# Crystals that contain zinc, with band gaps

This table holds calculated band gaps for 9 crystals that contain zinc. The method is revPBE, and the program is VASP 6.6.1. Before these calculations, the structures had been relaxed with PBE. The column with the mean atomic mass needs no calculation. The formula fixes it.

| crystal | band gap (eV) | mean atomic mass (u) |
|---|---|---|
| MgZnO2 (Pmn2_1) | 1.88 | 30.4 |
| Zn3Be2Te3Se2 (R3m) | 0.90 | 75.5 |
| Zn6Be4Te6Se3S (Pm) | 0.85 | 73.1 |
| Zn3Be2Te3SeS (Pm) | 0.72 | 70.8 |
| Zn6Be4Te6SeS3 (Pm) | 0.62 | 68.5 |
| Zn3Be2Te3S2 (Cm) | 0.58 | 66.1 |
| ZnAuGe2 (Pmn2_1) | 0.00 | 101.9 |
| ZnGeN2 (P3m1) | 0.00 | 41.5 |
| Zn7Cu3 (C2) | 0.00 | 64.8 |

Sorting by mean atomic mass does not bring the band gap into any clear order.